Density of states near the Fermi level and bulk modulus for a set of crystals that contain carbon

This table gives density of states near the Fermi level and bulk modulus for 8 crystals that contain carbon. None of these values are measured. They come from LDA calculations carried out in CP2K.

| crystal | structure | DOS within 0.2 eV of the Fermi level (states/eV per atom) | bulk modulus (GPa) |
|---|---|---|---|
| Si2Ge2PbC | Imm2 | 0.018 | 92 |
| Si5C | Imm2 | 0.067 | 120 |
| Si2GeC | P-4m2 | 0.190 | 130 |
| InC | rock salt | 0.491 | 153 |
| Si3GeC2 | I-4m2 | 0.186 | 158 |
| GeC | rock salt | 0.393 | 196 |
| Sc4CN3 | Pm-3m | 0.233 | 208 |
| MoC | zinc blende | 0.583 | 271 |

Of all the crystals listed, MoC has the highest bulk modulus, at 271 GPa. The lowest value belongs to Si2Ge2PbC, at 92 GPa. Crystals with a higher density of states near the Fermi level mostly have a higher bulk modulus as well, though this is a tendency and not a strict rule.

Compare InC with Sc4CN3. Although InC has the higher density of states near the Fermi level (0.491 states/eV per atom versus 0.233 states/eV per atom), its bulk modulus of 153 GPa is lower than the 208 GPa of Sc4CN3. The mean bulk modulus is 125 GPa for the 4 crystals that contain silicon and 207 GPa for all others.